### Longitudinal speed of sound and elastic constant C33 computed for a set of crystals of space group R-3m

The table lists 10 crystals of space group R-3m with their longitudinal speed of sound and elastic constant C33. We calculated these values with MACE-MPA-0, using MACE.

| crystal | longitudinal speed of sound (km/s) | C33 (GPa) |
|---|---|---|
| KDyTe2 | 3.15 | 46 |
| Rh3Pb2Te2 | 3.19 | 86 |
| Lu2BiAs | 3.38 | 108 |
| Ti2FePt3 | 4.97 | 327 |
| BaMgC2O6 | 5.51 | 74 |
| ThB2C | 5.98 | 286 |
| Ga4C3 | 6.15 | 198 |
| Ga3In2N5 | 6.40 | 380 |
| Nb5C2N3 | 7.11 | 344 |
| CrAl2B6 | 10.44 | 458 |

We observe a positive trend between the elastic constant C33 and the longitudinal speed of sound. Exceptions may occur. Compare Lu2BiAs with BaMgC2O6. The elastic constant C33 is higher for Lu2BiAs (108 GPa against 74 GPa). The longitudinal speed of sound is lower for Lu2BiAs (3.38 km/s against 5.51 km/s). The comparison of Ti2FePt3 with Ga4C3 gives another counterexample. For Ti2FePt3, the elastic constant C33 is 327 GPa, and for Ga4C3, it is 198 GPa. Despite the higher elastic constant C33, Ti2FePt3 has a longitudinal speed of sound of 4.97 km/s, which is lower than the 6.15 km/s of Ga4C3.